So what's in the table: 8 single layers, with minimum direct gap, electron affinity and ionisation energy for each, worked out using HSE06@PBE in GPAW. For the structures, we started from ones relaxed with LDA.

```
crystal	minimum direct gap (eV)	electron affinity (eV)	ionisation energy (eV)
GeBi2Te2S2	0.788	4.59	5.172
SnSb2Te4	0.926	3.98	4.699
BiSbSe3	1.281	4.68	5.668
Sb2Se3	1.298	4.07	5.372
HfSeS	1.623	4.66	6.083
WMoS4	2.416	3.56	5.979
HfS2	3.126	4.75	6.796
PbO	3.411	2.18	5.536
```

Roughly speaking, crystals with a larger minimum direct gap tend to have a higher ionisation energy too. It doesn't hold for PbO compared with HfSeS. Its minimum direct gap is larger (3.411 eV against 1.623 eV), yet its ionisation energy, at 5.536 eV, is lower than that of HfSeS, at 6.083 eV. Take the 3 crystals that contain antimony: mean minimum direct gap 1.168 eV. The others: mean minimum direct gap 2.273 eV.